Calculated work function and density of states near the Fermi level for 11 films that contain cobalt follow. Method: LDA, program: CP2K. These calculations start from structures relaxed with PBEsol.

| crystal | crystal structure | film | work function (eV) | DOS within 0.2 eV of the Fermi level (states/eV per atom) |
|---|---|---|---|---|
| CoNiB2(100) | Pmn2_1 | 5.9 Å | 5.5 | 0.61 |
| CoNiSi4(101) | P4/mmm | 12.3 Å | 5.0 | 0.27 |
| CoNi2Si6(10-10) | P-3m1 | 6.6 Å | 5.0 | 0.53 |
| Al3CoNi2(010) | P2_1/m | 8.0 Å | 4.9 | 0.54 |
| Al2CoCu(110) | P4/mmm | 8.0 Å | 4.9 | 0.55 |
| FeCo(010) | Cmmm | 8.0 Å | 4.7 | 0.91 |
| CdCoNiGe(110) | P4mm | 4.0 Å | 4.6 | 1.37 |
| CaCo2As2(101) | I4/mmm | 3.7 Å | 4.6 | 0.79 |
| Fe3Co(010) | Immm | 4.0 Å | 4.6 | 0.97 |
| MnCo2Sb(110) | Heusler | 8.4 Å | 4.5 | 0.62 |
| TiCo2Sn(110) | Heusler | 4.2 Å | 4.3 | 1.04 |

A higher density of states near the Fermi level generally goes with a smaller work function, though not in every case. CoNiB2(100) and Al3CoNi2(010) break the pattern. Density of states near the Fermi level: 0.61 states/eV per atom for CoNiB2(100), 0.54 states/eV per atom for Al3CoNi2(010). Work function: 5.5 eV for CoNiB2(100), 4.9 eV for Al3CoNi2(010), so the work function of CoNiB2(100) is larger. Comparing FeCo(010) with MnCo2Sb(110) gives a further exception. With 0.91 states/eV per atom, the density of states near the Fermi level of FeCo(010) is higher than the 0.62 states/eV per atom of MnCo2Sb(110), but the work function of FeCo(010) is larger: 4.7 eV versus 4.5 eV. Mean work function: 5.0 eV for the 5 crystals that contain nickel, 4.6 eV for the rest. Of all entries, CoNiB2(100) shows the largest work function (5.5 eV) and TiCo2Sn(110) the smallest (4.3 eV).